# Crystals of space group R-3: elastic constant C33 and elastic constant C12

Each row is one of 16 crystals of space group R-3. The columns give elastic constant C33 and elastic constant C12. Every value was calculated with MACE-MPA-0, using MACE.

| crystal | C33 (GPa) | C12 (GPa) |
|---|---|---|
| MgGeSe3 | 67.70 | 52.17 |
| CdHgC2O6 | 73.13 | 93.28 |
| La2CoNiSe6 | 84.19 | 76.08 |
| MnNiF6 | 105.33 | -17.16 |
| SnPbBi2O6 | 106.18 | 81.29 |
| Na2MgSi2O6 | 111.16 | 32.31 |
| Mg3FeS8 | 121.45 | 42.18 |
| LaCu3S3 | 130.14 | 39.42 |
| Ca2LaRuO6 | 164.33 | 97.48 |
| CaSnO3 | 168.47 | 111.97 |
| ZrMnB2O6 | 169.38 | 111.34 |
| Sc2AlBiO6 | 209.80 | 133.29 |
| ZrCoO3 | 214.08 | 145.40 |
| Sc3InO6 | 237.26 | 133.31 |
| Sc3AlO6 | 284.25 | 143.38 |
| La2AlFeO6 | 293.66 | 122.70 |

For elastic constant C12, ZrCoO3 leads with 145.40 GPa. MnNiF6 comes last with -17.16 GPa. The elastic constant C33 and the elastic constant C12 tend to rise together. Crystals with a higher elastic constant C33 mostly have a higher elastic constant C12. LaCu3S3 goes against this trend. Its elastic constant C33 is higher than that of CdHgC2O6, 130.14 GPa against 73.13 GPa. Yet its elastic constant C12 is lower, 39.42 GPa against 93.28 GPa.